Point defects in crystals that contain silicon, density of states near the Fermi level, change in volume per atom and distance to the site's neighbours

I calculated the density of states near the Fermi level, change in volume per atom and distance to the site's neighbours of 11 point defects in crystals that contain silicon with LAK, using VASP 6.6.1, and collected the results in the table below.

```
crystal,crystal structure,defect,DOS within 0.4 eV of the Fermi level (states/eV per atom),change in volume (%),mean distance to neighbours (Å)
YTiSi,P4/nmm,25% V,0.9,-1.57,2.76
LaSi,Cmcm,25% Zr,0.6,-7.29,3.36
V2Co3Si4,P-3m1,16.7% Pd,0.5,3.41,2.51
TiSi2,Fddd,25% Ga,0.5,4.80,2.72
NiSi2,fluorite,25% Bi,0.4,26.00,2.70
PtSi,Pnma,25% Sb,0.3,13.43,2.88
PdPt3Si3Ge,Pm,"16.7% As, +1.5% biaxial strain in the (100) plane",0.3,1.86,2.70
MgSi2B2,Pnnm,12.5% N,0.2,-3.65,1.58
NbSi3C4,P3m1,25% N,0.2,5.14,2.12
Si3C,P-4m2,16.7% Al,0.2,-0.23,2.38
W3Si5Ge,Fmm2,"As-doped, cell of 27 atoms",0.1,0.93,2.67
```

In this table YTiSi with 25% V reaches the highest density of states near the Fermi level, 0.9 states/eV per atom, while As-doped W3Si5Ge has the lowest density of states near the Fermi level, 0.1 states/eV per atom. I see a tendency for crystals with a larger distance to the site's neighbours to have a higher density of states near the Fermi level too, with some exceptions. Compare PtSi with 25% Sb with V2Co3Si4 with 16.7% Pd. With 2.88 Å against 2.51 Å, PtSi with 25% Sb has a larger distance to the site's neighbours, yet its density of states near the Fermi level of 0.3 states/eV per atom is lower than the 0.5 states/eV per atom of V2Co3Si4 with 16.7% Pd. TiSi2 with 25% Ga and As-doped W3Si5Ge show how far apart the density of states near the Fermi level can be at nearly equal distance to the site's neighbours: 2.72 Å and 2.67 Å for the distance to the site's neighbours, 0.5 states/eV per atom and 0.1 states/eV per atom for the density of states near the Fermi level.